Below are band gaps of 9 crystals that contain oxygen. None of the values is measured. They were computed in the unnamed code with HSE06. These calculations start from structures relaxed with PBEsol. Mean atomic mass is derived from the formula. It is not an output of the calculations.

```
crystal,structure,band gap (eV),mean atomic mass (u)
La3Lu3Ga2O10,Fmm2,1.418,68.95
Sr3ZrIrO7,I4mm,0.000,54.86
MgSn3O4,P-1,1.654,55.55
WMoO6,Pmma,1.191,46.97
ZrHfO4,Pnc2,6.189,55.62
BaTiO3,cubic perovskite,3.226,46.64
ZrTiO4,P4/mmm,2.791,33.85
Si3SnO8,R3m,5.056,27.58
BaSrTiNbO6,P4/nmm,0.000,46.17
```

Knowing the band gap of a crystal here says little about its mean atomic mass.